# Table of density and mean nearest-neighbour distance for a set of crystals of space group I4/mmm

The table below lists the density and mean nearest-neighbour distance of 15 crystals of space group I4/mmm, as calculated with r2SCAN in the unnamed plane-wave code.

| crystal | density (g/cm³) | mean nearest-neighbour distance (Å) |
|---|---|---|
| YSc2GaN4 | 5.3 | 2.175 |
| Y2SeO2 | 5.4 | 2.433 |
| BaSrNbAlO6 | 5.9 | 2.112 |
| CaCu2Sn2 | 6.3 | 2.744 |
| CaCo2Ge2 | 6.3 | 2.467 |
| V7Ni | 6.7 | 2.530 |
| LaO2 | 6.9 | 2.144 |
| InNi4Sn2Sb | 8.3 | 2.597 |
| LuNi2Ge2 | 9.4 | 2.473 |
| Al2Ni5Pt | 9.6 | 2.534 |
| Ag3Sn | 9.7 | 2.984 |
| ThRu2Pb2 | 12.3 | 2.815 |
| Hf2Pd | 13.3 | 2.876 |
| NbW8 | 17.9 | 2.736 |
| TiPt8 | 19.6 | 2.726 |

The table shows a tendency for density and mean nearest-neighbour distance to increase together, though not without exceptions. LuNi2Ge2 and CaCu2Sn2 form an exception: the higher density belongs to LuNi2Ge2 (9.4 g/cm³, compared with 6.3 g/cm³), whereas its mean nearest-neighbour distance (2.473 Å) is smaller than that of CaCu2Sn2 (2.744 Å). Among all entries, the density is highest for TiPt8, with 19.6 g/cm³, and lowest for YSc2GaN4, with 5.3 g/cm³. Taking separately the 3 crystals that contain oxygen, one obtains a mean density of 6.1 g/cm³. The other crystals give a mean of 10.4 g/cm³.